**Transverse speed of sound and volume per atom of crystals of space group Imm2**

Each row gives the calculated transverse speed of sound and volume per atom of one of 17 crystals of space group Imm2 (PET-OMat-S, UPET).

```
crystal      transverse speed of sound (km/s)  volume per atom (Å³)
B5As2N3                                   5.9                 8.741
HfTi2CN2                                  4.5                10.618
HfTiNbN3                                  3.7                10.854
TaNbMoC3                                  4.2                11.055
Ta5MoC3N3                                 3.5                11.714
NiCuRh                                    2.6                12.393
Ta2SeC                                    3.1                14.650
NbVP2                                     4.3                14.782
Ga5AsP3N                                  3.4                19.281
AlIn2As2N                                 1.6                21.896
Au2GeSe3                                  1.4                26.175
Ga4InSb2As3                               2.4                27.410
Si4GeSn5                                  2.7                28.226
Zn4CdTe4Se                                1.9                29.554
In2Se2S                                   1.6                30.201
Cd3Te2Se                                  1.6                34.091
Mg2HgTe3                                  1.5                35.275
```

The highest transverse speed of sound belongs to B5As2N3 (5.9 km/s), the lowest to Au2GeSe3 (1.4 km/s). In most pairs of crystals, the one with the higher transverse speed of sound has the smaller volume per atom.

The trend fails for NbVP2 against Ta5MoC3N3. With the higher transverse speed of sound (4.3 km/s against 3.5 km/s), NbVP2 has the larger volume per atom (14.782 Å³ against 11.714 Å³). For the 3 crystals that contain tellurium, the transverse speed of sound averages 1.7 km/s. For the others it averages 3.2 km/s.